Calculated lattice parameter c, lattice parameter b and mean nearest-neighbour distance for crystals of space group Cmm2 that contain carbon

The table lists lattice parameter c, lattice parameter b and mean nearest-neighbour distance for 7 crystals of space group Cmm2 that contain carbon, all calculated with PET-OMat-S in UPET 0.3.1.

```
crystal     c (Å)  b (Å)  mean nearest-neighbour distance (Å)
Ti2Ta2CN    6.230   7.28                               2.1113
SiGe2Sn3C2  5.839   8.03                               2.1849
Si5Sn2C     5.533   7.80                               2.2170
Si3Ge2SnC2  5.382   7.82                               2.0995
Si5C3       5.177   6.66                               1.8196
Si5GeC2     5.049   7.02                               2.0814
Si3Ge2C3    4.771   6.79                               2.0208
```

Of all entries, Ti2Ta2CN shows the largest lattice parameter c (6.230 Å) and Si3Ge2C3 the smallest (4.771 Å). On the whole, crystals with a larger lattice parameter c also have a larger mean nearest-neighbour distance, though not without exception. Compare Ti2Ta2CN with Si5Sn2C: Ti2Ta2CN has the larger lattice parameter c (6.230 Å against 5.533 Å) but the smaller mean nearest-neighbour distance (2.1113 Å against 2.2170 Å). Calculations of this kind say nothing about whether each crystal can actually be made, and some of them are known only on paper.